# Crystals that contain phosphorus: minimum direct gaps

Below, the table shows the minimum direct gaps of 15 crystals that contain phosphorus, as we calculate them with r2SCAN+D3(BJ) in VASP. We first relax all structures with PBEsol and then carry out the calculations on them. The formula of each crystal fixes its mean atomic mass, so this column is not a result of the calculations.

```
crystal             minimum direct gap (eV)  mean atomic mass (u)
BP (zinc blende)                       3.66                  20.9
AlP (zinc blende)                      3.96                  29.0
K4BeP2 (R-3m)                          1.67                  32.5
Al2GaP2N (Cm)                          0.78                  33.3
GaAlP2 (Cm)                            2.03                  39.7
Al2AsP (P3m1)                          2.45                  40.0
K4ZnP2 (R-3m)                          1.47                  40.5
Al2Ga2InP5 (I-4m2)                     1.65                  46.3
Al2Ga2As3P (Cm)                        1.50                  56.1
GaInP2 (P-4m2)                         1.42                  61.6
AlIn4P5 (R3m)                          1.46                  64.1
In3AsP2 (P3m1)                         0.68                  80.2
In2AsP (R3m)                           0.56                  83.9
In5As3P2 (Cm)                          0.48                  86.1
In5As3P2 (R3m)                         0.41                  86.1
```

As a rule, the table shows a lower mean atomic mass for crystals whose minimum direct gap is larger. Al2Ga2InP5 does not follow this trend. Its minimum direct gap is larger than that of Al2GaP2N (1.65 eV against 0.78 eV), but its mean atomic mass is higher (46.3 u against 33.3 u). AlP has the largest minimum direct gap in the table (3.96 eV), and In5As3P2 (R3m) has the smallest minimum direct gap (0.41 eV). Averaged over the 7 crystals that contain indium, the minimum direct gap is 0.95 eV. For the remaining crystals, the mean is 2.19 eV.